For 8 films that contain gallium, band gap and electron affinity were computed with SIESTA at the PBE level and are collected below. Prior to these calculations, the geometries were relaxed using PBEsol.

```
crystal	crystal structure	film	band gap (eV)	electron affinity (eV)
Al2GaAsP2(11-20)	P3m1	5.9 Å	0.36	4.94
GaIn4Sb3As2(11-20)	R3m	6.7 Å	0.28	4.32
MgGaInO4(11-20)	R3m	6.7 Å	1.86	4.08
GaN(110)	zinc blende	7.9 Å	1.62	3.98
Ga3SbAs2(100)	Imm2	8.3 Å	0.94	3.75
AlGa2P3(100)	Imm2	3.9 Å	1.99	3.63
GaIn2Sb3(11-20)	P3m1	4.5 Å	1.16	3.53
AlGaO3(0001)	R-3	4.4 Å	2.95	2.99
```

Where the band gap is larger, the electron affinity is usually smaller. Compared with Ga3SbAs2(100), MgGaInO4(11-20) has a larger band gap (1.86 eV versus 0.94 eV) and yet a larger electron affinity (4.08 eV versus 3.75 eV). Electron affinities range from 2.99 eV for AlGaO3(0001) to 4.94 eV for Al2GaAsP2(11-20).